For 11 crystals that contain lanthanum, the density, formation energy and mean nearest-neighbour distance were calculated with MACE-MPA-0. The calculations were done in MACE. The table shows the results. The mean atomic mass column was not calculated. It comes from the formula of each crystal.

```
crystal    structure  density (g/cm³)  mean atomic mass (u)  formation energy (eV/atom)  mean nearest-neighbour distance (Å)
La2Al8Ru      P4/mmm             4.41                 54.07                      -0.400                                2.865
LaMgScO4        Aem2             4.92                 38.88                      -3.238                                2.044
La3PbAs3S      P-6m2             5.48                110.09                      -1.098                                2.896
LaYMgO4         I4mm             5.72                 45.16                      -3.256                                2.092
SrLaNb2O6      I-42m             6.30                 50.83                      -2.923                                2.167
LaSb2           Cmce             6.82                127.48                      -0.876                                3.087
La2Bi         I4/mmm             7.83                162.27                      -0.762                                3.369
La2PtSiO6        R-3             7.83                 59.70                      -2.570                                1.986
LaLuBiSb         R3m             8.24                161.16                      -1.026                                3.145
LaZnTl      P6_3/mmc             8.77                136.22                      -0.373                                3.003
LaAuBiSb        Pmm2            10.01                166.66                      -0.720                                3.125
```

- In most cases, a larger mean nearest-neighbour distance goes with a higher mean atomic mass.
- Comparing LaYMgO4 and La2PtSiO6 shows an exception. The mean nearest-neighbour distance is larger for LaYMgO4 (2.092 Å) than for La2PtSiO6 (1.986 Å). The mean atomic mass, however, is lower for LaYMgO4 (45.16 u) than for La2PtSiO6 (59.70 u).
- In mean nearest-neighbour distance, La2Al8Ru and La3PbAs3S are very close, at 2.865 Å and 2.896 Å. In mean atomic mass, they are far apart, at 54.07 u and 110.09 u.
- Among these crystals, the mean nearest-neighbour distance is largest for La2Bi, with 3.369 Å. It is smallest for La2PtSiO6, with 1.986 Å.